Calculated work function and density of states near the Fermi level of films with (100) faces

For each of 11 films with (100) faces, the work function and density of states near the Fermi level were calculated with LDA using SIESTA and are given in the table below. The geometries used here come from an earlier relaxation with PBE.

```
crystal       crystal structure    film  work function (eV)  DOS within 0.2 eV of the Fermi level (states/eV per atom)
MgW(100)                   Cmmm  10.1 Å                3.25                                                      0.854
TaMoN(100)               P4/nmm   6.2 Å                3.74                                                      0.698
MnCoAs2(100)             Pmn2_1   5.2 Å                4.65                                                      0.812
NiCu2(100)                 C2/m   7.6 Å                4.32                                                      1.037
NbO2(100)                  C2/m  12.4 Å                3.16                                                      0.395
Li9Al4(100)                 P-1   4.3 Å                2.55                                                      0.423
Mo2AsP(100)              Pmn2_1   5.0 Å                4.67                                                      0.562
TiNiSi(100)                Pnma  12.3 Å                4.68                                                      0.610
TiRuO4(100)             P-42_1m   7.0 Å                6.50                                                      0.769
NiSb2(100)                 Pnnm   7.8 Å                4.55                                                      0.599
IrSi(100)                  Pnma  11.1 Å                5.03                                                      0.628
```

The extremes of density of states near the Fermi level are 1.037 states/eV per atom for NiCu2(100) and 0.395 states/eV per atom for NbO2(100). The data give no clear link between the density of states near the Fermi level and the work function.